Calculated values of the densities of states near the Fermi level are presented for 21 crystals that contain aluminium. The calculations were carried out with Quantum ESPRESSO at the PBEsol level. The mean atomic mass listed in the table is obtained from the composition alone and not from the calculations.

```
crystal,mean atomic mass (u),DOS within 0.2 eV of the Fermi level (states/eV per atom)
Hf4Al2CN (P-3m1),99.2,0.350
AlIn2AsN2 (P3m1),59.9,0.221
AlB2P2N (Imm2),20.8,0.130
Al4NiPt2Ir (Pmm2),93.6,0.358
TiNbAl2Ru4 (R-3m),74.9,0.554
Al4AsN3 (R3m),28.1,0.111
Al2CoNi (Pmc2_1),42.9,0.650
Al3CuPt (I4mm),67.9,0.300
TiAl3 (Cu3Au type),32.2,0.580
Al4NiRhRu2 (R-3m),59.0,0.186
ScAlGa2O6 (P4/mmm),30.7,0.617
CaLiAlCu (F-43m),34.4,0.606
ScTaAl2 (Pmn2_1),70.0,0.628
Ti3Al2Co2 (C2/m),45.1,0.882
Ti2AlMo (Heusler),54.7,0.703
Al3W (I4/mmm),66.2,0.663
Al4NiCuIr2 (Cmmm),76.8,0.305
ZnAlGa (P4mm),54.0,0.339
AlAgSe2 (R3m),73.2,0.143
AlSi (Cmmm),27.5,0.414
Zr5Al2C3 (R-3m),54.6,0.299
```

Ti3Al2Co2 shows the highest density of states near the Fermi level of the set (0.882 states/eV per atom). At the other end lies Al4AsN3, with 0.111 states/eV per atom. For the crystals listed, knowledge of the mean atomic mass gives little indication of the density of states near the Fermi level.